This table gives the effective hole mass and mean nearest-neighbour distance of 10 crystals that contain hafnium as calculated with PBE in VASP 6.6.1. Mean atomic masses were worked out from the formulas and do not depend on the method of calculation.

\begin{tabular}{lrrrr}
\hline
crystal & structure & hole mass (mₑ) & mean atomic mass (u) & mean nearest-neighbour distance (Å) \\
\hline
ZrHfPb2O6 & I4mm & 0.61 & 78.01 & 2.15 \\
CaHfSnPbO6 & Pmm2 & 0.77 & 64.05 & 2.14 \\
HfSi2SnO8 & P1 & 1.77 & 40.11 & 1.73 \\
ZrHfSe4 & I4\_1/a & 0.34 & 97.60 & 2.62 \\
MgHfAl2O6 & R32 & 0.80 & 35.28 & 1.92 \\
HfSn5C6 & P31m & 0.41 & 70.34 & 2.19 \\
ZrHfSiGeO8 & Pm & 1.88 & 41.54 & 1.92 \\
SrHfO3 & P4/mbm & 1.26 & 62.82 & 2.20 \\
SrLiLaHf3O9 & P3m1 & 1.58 & 60.86 & 2.11 \\
Zr3Hf2O10 & R-3m & 0.72 & 52.71 & 2.20 \\
\hline
\end{tabular}

Of all crystals in the table, ZrHfSiGeO8 has the largest effective hole mass, at 1.88 mₑ, and ZrHfSe4 the smallest, at 0.34 mₑ. Crystals with a higher mean atomic mass tend to have a smaller effective hole mass.

The mean atomic mass of ZrHfSiGeO8 is higher than that of MgHfAl2O6, 41.54 u compared with 35.28 u, and still its effective hole mass is larger: 1.88 mₑ for ZrHfSiGeO8, 0.80 mₑ for MgHfAl2O6. The comparison of SrHfO3 with Zr3Hf2O10 shows yet another exception of the same kind. With 62.82 u, SrHfO3 has the higher mean atomic mass (against 52.71 u for Zr3Hf2O10), and still its effective hole mass, 1.26 mₑ, is larger than the 0.72 mₑ obtained for Zr3Hf2O10.